The band gap and mean nearest-neighbour distance of sheets that contain molybdenum from calculation

For 7 sheets that contain molybdenum, the band gap and mean nearest-neighbour distance listed in the table are results of calculations carried out with the unnamed code at the r2SCAN+SOC level.

```
crystal	band gap (eV)	mean nearest-neighbour distance (Å)
WMoO6	1.65	1.767
ReMoS4	0.00	2.384
WMoS4	1.66	2.404
TaWMoS6	0.00	2.414
NbMoS4	0.00	2.426
WMoSe4	1.39	2.530
WMoTe4	0.92	2.726
```

WMoS4 and TaWMoS6 have nearly the same mean nearest-neighbour distance, 2.404 Å and 2.414 Å, but clearly different band gaps, 1.66 eV and 0.00 eV. The band gaps do not follow the mean nearest-neighbour distances in any recognisable way across these crystals. Those 4 crystals in the table that contain sulfur show a mean band gap of 0.41 eV, the rest one of 1.32 eV.